### Values of distance to the site's neighbours, density of states near the Fermi level and change in volume per atom for point defects in crystals that contain aluminium

Below are 13 point defects in crystals that contain aluminium with their distance to the site's neighbours, density of states near the Fermi level and change in volume per atom. All values were calculated with PBEsol using VASP.

| crystal | crystal structure | defect | mean distance to neighbours (Å) | DOS within 0.4 eV of the Fermi level (states/eV per atom) | change in volume (%) |
|---|---|---|---|---|---|
| MnAl2Ni3 | P4/mmm | Ga-doped, cell of 24 atoms | 2.607 | 0.54 | 2.386 |
| BaAl2In2 | Imm2 | 10% Si | 2.746 | 0.31 | −0.392 |
| Al5Ni2Ru3 | P2/m | 16.7% Mn | 2.718 | 0.40 | −0.363 |
| Al2Cu | antifluorite | 6.25% Ge | 2.477 | 0.28 | 0.024 |
| Ti4Nb3Al9 | P4/mmm | Mn-doped, cell of 32 atoms | 2.775 | 0.62 | −0.882 |
| AlCu | P-1 | 20% Ag | 2.656 | 0.21 | 5.355 |
| Al3Rh | Cu3Au type | Ni-doped, cell of 32 atoms | 2.696 | 0.34 | −0.250 |
| Ti8Al4CN3 | P-3m1 | 8.33% Ga | 2.902 | 0.44 | −0.157 |
| AlRu | P4/mmm | 12.5% Ga, +3% biaxial strain in the (001) plane | 2.779 | 0.74 | −0.036 |
| Ti2Al2RhRu3 | P4/mmm | Mn-doped, cell of 32 atoms | 2.790 | 0.48 | −0.855 |
| Al4SbAs2N | Pmm2 | Si-doped, cell of 32 atoms | 2.381 | 0.14 | 0.014 |
| AlFe2B2 | Cmmm | 25% N | 1.471 | 0.63 | 3.620 |
| AlBSbN | R3m | 14.3% Zn | 2.190 | 0.12 | 0.426 |

The change in volume per atom and the distance to the site's neighbours mostly move in opposite directions, so a larger change in volume per atom usually means a smaller distance to the site's neighbours. AlCu with 20% Ag and Si-doped Al4SbAs2N go against the trend. With 5.355 % against 0.014 %, AlCu with 20% Ag has the larger change in volume per atom, yet its distance to the site's neighbours of 2.656 Å is larger than the 2.381 Å of Si-doped Al4SbAs2N. Among these, Ti8Al4CN3 with 8.33% Ga has the largest distance to the site's neighbours (2.902 Å) and AlFe2B2 with 25% N has the smallest distance to the site's neighbours (1.471 Å).